## Calculated density and volume per atom for crystals that contain bismuth

The table below lists the density and volume per atom of 7 crystals that contain bismuth, all calculated with PET-MAD-S 1.6 in UPET.

| crystal | density (g/cm³) | volume per atom (Å³) |
|---|---|---|
| CsKAgBiBr6 (F-43m) | 4.494 | 35.781 |
| BiTe (rock salt) | 8.300 | 33.667 |
| BiCl3 (P6_3/m) | 5.045 | 25.949 |
| Ag6BiSb (P-6m2) | 9.291 | 21.847 |
| CuAu2Bi (Heusler) | 14.092 | 19.633 |
| InAg9AuBi (Amm2) | 10.982 | 18.794 |
| WBi2O6 (Cmce) | 9.572 | 13.451 |

At one end of the range sits CsKAgBiBr6, whose volume per atom is 35.781 Å³, and at the other end sits WBi2O6, with 13.451 Å³. There is a general tendency for the volume per atom to be smaller where the density is higher.

A counterexample is CuAu2Bi, whose density (14.092 g/cm³) is higher than that of WBi2O6 (9.572 g/cm³) but whose volume per atom (19.633 Å³) is larger than the value for WBi2O6 (13.451 Å³). CuAu2Bi takes up more volume per atom than WBi2O6, yet it is denser. The reason is the mean atomic mass, 166.62 u for CuAu2Bi against 77.53 u for WBi2O6, because density is that mass divided by the volume per atom.